Table of crystals with the spinel structure that contain oxygen with minimum direct gap and Debye temperature

The following table holds minimum direct gap and Debye temperature of 6 crystals with the spinel structure that contain oxygen, as computed with PBEsol in VASP.

| crystal | minimum direct gap (eV) | elastic Debye temperature (K) |
|---|---|---|
| Sc2ZnO4 | 2.96 | 606.19 |
| MgGa2O4 | 3.26 | 590.59 |
| MgAl2O4 | 5.23 | 824.61 |
| CdAl2O4 | 2.74 | 557.88 |
| Zn2SnO4 | 0.44 | 406.70 |
| MgIn2O4 | 1.90 | 452.21 |

The minimum direct gap and the Debye temperature tend to rise together here: a larger minimum direct gap usually comes with a higher Debye temperature. Not every pair follows the pattern. For MgGa2O4 and Sc2ZnO4, the minimum direct gaps are 3.26 eV and 2.96 eV, so MgGa2O4 has the larger minimum direct gap, yet the Debye temperatures are 590.59 K and 606.19 K, and the Debye temperature of MgGa2O4 is the lower one.